## Crystals that contain tungsten: mean nearest-neighbour distance and density

Below are 8 crystals that contain tungsten. Their mean nearest-neighbour distance and density were calculated with PET-MAD-S 1.6. The program was UPET 0.3.1. Note the difference between the columns. The mean atomic mass follows from the formula, not from the calculations.

```
crystal	structure	mean nearest-neighbour distance (Å)	mean atomic mass (u)	density (g/cm³)
W3Mo	P2/m	2.74	161.87	16.93
Cu5W	P6_322	2.55	83.60	11.25
TaNbW2S7O	Cm	2.28	73.50	6.68
CsW2O6	Fd-3m	2.07	66.29	7.21
AlW2N3	Immm	2.03	72.78	12.76
WSnO5	Pmn2_1	1.87	54.65	6.49
WMoO5	I4mm	1.87	51.40	4.85
WMo2TeO12	Cm	1.81	43.46	5.20
```

No crystal in the table has a mean nearest-neighbour distance above that of W3Mo, which is 2.74 Å. No crystal has one below that of WMo2TeO12, which is 1.81 Å. Crystals with a higher mean atomic mass mostly have a larger mean nearest-neighbour distance as well. Compare AlW2N3 with CsW2O6. AlW2N3 has a mean atomic mass of 72.78 u, CsW2O6 one of 66.29 u. Still, AlW2N3 has a smaller mean nearest-neighbour distance, with 2.03 Å against 2.07 Å.